Computed mean nearest-neighbour distance and band gap for a set of crystals that contain selenium

This table gives mean nearest-neighbour distance and band gap for 8 crystals that contain selenium. The values are not measured. They were calculated with LDA+U, using VASP 6.6.1. The mean atomic mass follows from the chemical formula alone, so it is not a calculated result.

```
crystal	mean atomic mass (u)	mean nearest-neighbour distance (Å)	band gap (eV)
Al2CuAsSe2 (I-4m2)	58	2.3944	1.07
FeSe2 (Pnnm)	71	2.3337	0.90
HgCdSe2 (Cm)	118	2.6167	0.00
Sc2Ti2Se7 (C2/m)	67	2.4652	0.40
Cu2WSe2S2 (Fmm2)	76	2.2660	1.15
CuAgHgSnSe4 (I-4)	101	2.4450	0.00
LiTiSe2 (P-3m1)	53	2.5930	0.00
CdCuAgSnSe4 (I-4)	90	2.4431	0.00
```

Crystals with a larger mean nearest-neighbour distance mostly have a smaller band gap. This is a tendency, not a strict rule. The tendency does not hold for Sc2Ti2Se7 and CdCuAgSnSe4. For Sc2Ti2Se7, the mean nearest-neighbour distance is 2.4652 Å and the band gap is 0.40 eV. For CdCuAgSnSe4, they are 2.4431 Å and 0.00 eV. So Sc2Ti2Se7 has the larger mean nearest-neighbour distance but the larger band gap. HgCdSe2 has the largest mean nearest-neighbour distance, 2.6167 Å. Cu2WSe2S2 has the smallest, 2.2660 Å.